## Computed substitution energy and change in volume per atom of selected point defects in crystals that contain sodium

This table holds calculated substitution energy and change in volume per atom for 12 point defects in crystals that contain sodium. The calculations were done in UPET at the PET-OMat-S+D3(BJ) level.

```
crystal	crystal structure	defect	substitution energy (eV)	change in volume (%)
K3NaS2O8	P-3m1	Sr-doped, cell of 42 atoms	-1.5	-0.8
RbNaH2O2	Pm	Ag-doped, cell of 36 atoms	2.0	-4.2
KNaTaNbO6	Pmmm	Sn-doped, cell of 40 atoms	4.5	0.6
Na2HCl	R-3m	S-doped, −0.8% biaxial strain in the (0001) plane, cell of 28 atoms	2.8	-0.7
Na3Sb	P6_3/mmc	Zn-doped, cell of 24 atoms	1.2	-0.5
NaBiF4	R-3m	Zn-doped, cell of 24 atoms	2.4	-6.7
NaSi	C2/c	Sb-doped, cell of 32 atoms	0.2	1.9
NaBr	rock salt	Pb-doped, cell of 32 atoms	3.3	2.2
Na2CO3	C2/m	B-doped, cell of 48 atoms	-0.9	0.5
KNa2AsO4	I-42m	Si-doped, cell of 32 atoms	-2.3	-0.6
Na3Bi	Fm-3m	Ge-doped, cell of 32 atoms	1.5	-1.5
Na2AlInSi4O12	C2	Sr-doped, cell of 40 atoms	-1.2	1.6
```

The substitution energy ranges from -2.3 eV for Si-doped KNa2AsO4 to 4.5 eV for Sn-doped KNaTaNbO6. We see no clear connection between the substitution energy and the change in volume per atom of these crystals. The defects are neutral, and their energies are for atoms exchanged with the pure elements.